Table of band gap, mean nearest-neighbour distance and density for crystals that contain aluminium

Listed below are 9 crystals that contain aluminium with their band gap, mean nearest-neighbour distance and density, calculated in VASP 6.6.1 at the r2SCAN level.

```
crystal	band gap (eV)	mean nearest-neighbour distance (Å)	density (g/cm³)
Zr3Hf3AlSn (R-3)	0.0	2.831	9.254
TiAl2Ag (P-6m2)	0.0	2.791	5.343
Al3Te2S (P-3m1)	0.0	2.769	4.590
Al4Ni3Ag (Im-3m)	0.0	2.551	6.363
AlGa2BP4 (Cm)	1.2	2.173	3.481
Ta2NbAlCN3 (Pmm2)	0.0	2.116	10.739
Sc2Al3InCu3O12 (Cm)	0.0	1.918	4.855
LiAlO2 (P3m1)	2.8	1.767	2.781
AlGaB2N4 (Amm2)	3.7	1.696	4.387
```

The density ranges from 2.781 g/cm³ for LiAlO2 to 10.739 g/cm³ for Ta2NbAlCN3. Ordering the crystals by density shows that the band gap is generally smaller where the density is higher. The tendency does not hold for AlGaB2N4 compared with AlGa2BP4. Although the density of AlGaB2N4 is higher, at 4.387 g/cm³ against 3.481 g/cm³, its band gap of 3.7 eV is larger than the 1.2 eV of AlGa2BP4.